Here 9 films with (110) faces are set out with their surface energy and mean nearest-neighbour distance. None of these figures is measured: each was computed with LDA in CP2K.

```
crystal        crystal structure    film  surface energy (J/m²)  mean nearest-neighbour distance (Å)
InBi(110)            zinc blende  11.8 Å                   0.41                               2.8641
Mn2As2O7(110)               C2/m  10.4 Å                   0.62                               1.7600
CdAg(110)              CsCl type   9.4 Å                   0.98                               2.8562
Al4Cu(110)                I4/mmm   6.0 Å                   1.24                               2.6283
CoSi2(110)              fluorite   3.8 Å                   1.99                               2.2520
ZnNi2Cu(110)             Heusler   4.0 Å                   2.12                               2.3831
ZrSiGe(110)                 F222   8.9 Å                   2.17                               2.5793
TiN(110)               rock salt   5.9 Å                   3.37                               1.9861
Mo(110)                      bcc  13.4 Å                   3.44                               2.6447
```

The mean nearest-neighbour distance does not follow the surface energy in any obvious way here. No crystal in the table exceeds the mean nearest-neighbour distance of InBi(110), which is 2.8641 Å, and none falls below that of Mn2As2O7(110), which is 1.7600 Å.